For 10 crystals that contain lithium, the band gaps were calculated with DD-RSH-CAM using VASP, and the results are collected below. Lattice parameters and atomic positions were fixed at the values from a PBEsol relaxation. The mean atomic mass is not a calculated result but follows from the chemical formula.

| crystal | structure | band gap (eV) | mean atomic mass (u) |
|---|---|---|---|
| LiAlO2 | R-3m | 10.4 | 16.48 |
| Li3Al2GaO6 | C2/m | 9.1 | 20.04 |
| Li4GeO4 | Cmcm | 8.4 | 18.27 |
| Li3AlGa2O6 | C2/m | 8.2 | 23.60 |
| LiGaO2 | R-3m | 7.5 | 27.17 |
| Li8GeSnO8 | Amm2 | 7.1 | 20.83 |
| Li2ZnSiS4 | I-4 | 5.1 | 29.45 |
| Li6SeS2 | I4/mmm | 4.9 | 20.53 |
| Li2Ga2TeS3 | C2 | 4.0 | 47.14 |
| Li3NbTe3Se | R3m | 2.9 | 71.94 |

Li3NbTe3Se sits at the bottom of the band gap range with 2.9 eV, and LiAlO2 at the top with 10.4 eV. Crystals with a higher mean atomic mass tend to have a smaller band gap.

Exceptions exist. One is LiGaO2, whose mean atomic mass of 27.17 u is higher than the 20.53 u of Li6SeS2, while its band gap of 7.5 eV is larger than the 4.9 eV of Li6SeS2. Grouping the crystals by whether they contain oxygen gives a mean band gap of 8.4 eV for the 6 that do and 4.2 eV for the others. Whether each of these crystals can actually be made is not settled by such calculations, and some are known only in theory.